### Crystals of space group C222: formation energy and maximum zone-centre phonon frequency without LO shift

The table lists 17 crystals of space group C222. For each, it gives the formation energy and maximum zone-centre phonon frequency without LO shift. All values were calculated with SevenNet-l3i5 in SevenNet.

| crystal | formation energy (eV/atom) | max. phonon at Γ, no LO shift (cm⁻¹) |
|---|---|---|
| Si5Pb3 | 0.33 | 346.8 |
| Ti3Al4Ni2 | -0.29 | 344.5 |
| HfSi4Ge6Sn | 0.12 | 368.2 |
| Ta3Al4Ni2 | -0.16 | 326.8 |
| ZrTi2NbO8 | -2.94 | 740.2 |
| In8CdNi | -0.06 | 153.9 |
| CuAuSn8 | -0.03 | 132.4 |
| ZrHf3Si8 | -0.54 | 354.4 |
| Ge5Pb3 | 0.19 | 160.2 |
| ZrHfGe2O8 | -2.41 | 826.5 |
| NiPdSn8 | -0.17 | 128.7 |
| SnC2O6 | -0.86 | 1112.6 |
| ZrMo3Si8 | -0.48 | 418.2 |
| Sn5Pb3 | 0.05 | 104.6 |
| NbSi2O6 | -2.54 | 1098.4 |
| InPd2Ge | -0.24 | 194.9 |
| GaInSb2 | 0.02 | 125.7 |

The top value of the maximum zone-centre phonon frequency without LO shift belongs to SnC2O6: 1112.6 cm⁻¹. The bottom value belongs to Sn5Pb3: 104.6 cm⁻¹. There is an inverse trend here. Where the formation energy is higher, the maximum zone-centre phonon frequency without LO shift is mostly lower. An exception is Si5Pb3 compared with NiPdSn8. Its formation energy is higher: 0.33 eV/atom versus -0.17 eV/atom. Its maximum zone-centre phonon frequency without LO shift is higher: 346.8 cm⁻¹ versus 128.7 cm⁻¹. Split the table into two groups. The 4 crystals that contain oxygen have a mean maximum zone-centre phonon frequency without LO shift of 944.4 cm⁻¹. The rest average 243.0 cm⁻¹.

A calculated result says nothing about synthesis. Some of these crystals have only been predicted.